The density of states near the Fermi level and lattice parameter a given here for 8 crystals of space group P4mm are computed values. They come from optB88-vdW calculations carried out with VASP 6.6.1.

```
crystal   DOS within 0.2 eV of the Fermi level (states/eV per atom)  a (Å)
CuBiO2                                                         0.20   4.07
Sb4PI                                                          0.50   3.90
WMoSi3Ge                                                       0.11   3.27
TaCuW2                                                         0.48   3.24
TaW2Mo                                                         0.44   3.20
TiTaW2                                                         1.16   3.19
NiRuSi2                                                        0.48   3.16
Ta3W3N4                                                        0.30   3.05
```

Knowing the density of states near the Fermi level of a crystal in this table does not help predict its lattice parameter a.